Crystals of space group P4/mcc that contain oxygen compared by lattice parameter a and band gap

Using Quantum ESPRESSO 7.5 and PBEsol, the lattice parameter a and band gap were calculated for 6 crystals of space group P4/mcc that contain oxygen, as listed in the table below.

| crystal | a (Å) | band gap (eV) |
|---|---|---|
| ZrTiPb2O6 | 5.6366 | 2.1 |
| Sr2RuSnO6 | 5.6008 | 0.0 |
| Sr2ZrTiO6 | 5.5986 | 2.6 |
| Sr2TiSnO6 | 5.5688 | 2.7 |
| Sr2TaGaO6 | 5.5415 | 3.3 |
| Sr2NiWO6 | 5.4677 | 0.0 |

No clear link between the lattice parameter a and the band gap shows up in these results. The largest lattice parameter a belongs to ZrTiPb2O6, and the smallest to Sr2NiWO6.